Crystals of space group P4/nmm that contain germanium: mean nearest-neighbour distance, density of states near the Fermi level and lattice parameter c

None of the values in this table are measured. The mean nearest-neighbour distance, density of states near the Fermi level and lattice parameter c of these 9 crystals of space group P4/nmm that contain germanium come from r2SCAN+rVV10 calculations carried out in the unnamed plane-wave code. Unlike the other columns, the mean atomic mass needs no calculation, since the formula alone fixes it.

| crystal | mean nearest-neighbour distance (Å) | mean atomic mass (u) | DOS within 0.2 eV of the Fermi level (states/eV per atom) | c (Å) |
|---|---|---|---|---|
| NiPtGe | 2.383 | 109 | 0.1 | 6.13 |
| NiPdGe | 2.384 | 79 | 0.2 | 6.20 |
| ZrCuGe2 | 2.594 | 75 | 0.4 | 9.15 |
| ZrCoGe2 | 2.536 | 74 | 0.4 | 8.92 |
| GeSO | 2.239 | 40 | 0.4 | 7.59 |
| ZrPtGe2 | 2.690 | 108 | 0.5 | 9.19 |
| NiRuGe | 2.399 | 77 | 0.5 | 6.15 |
| ZrNiGe2 | 2.553 | 74 | 0.6 | 8.94 |
| NiIrGe | 2.387 | 108 | 0.9 | 6.07 |

As a rule, the crystals with a larger lattice parameter c also have a larger mean nearest-neighbour distance, though the rule is not strict. A counterexample is GeSO, which has a larger lattice parameter c than NiIrGe (7.59 Å against 6.07 Å) and still a mean nearest-neighbour distance that is smaller (2.239 Å against 2.387 Å). The largest lattice parameter c in the table belongs to ZrPtGe2, at 9.19 Å, and the smallest to NiIrGe, at 6.07 Å.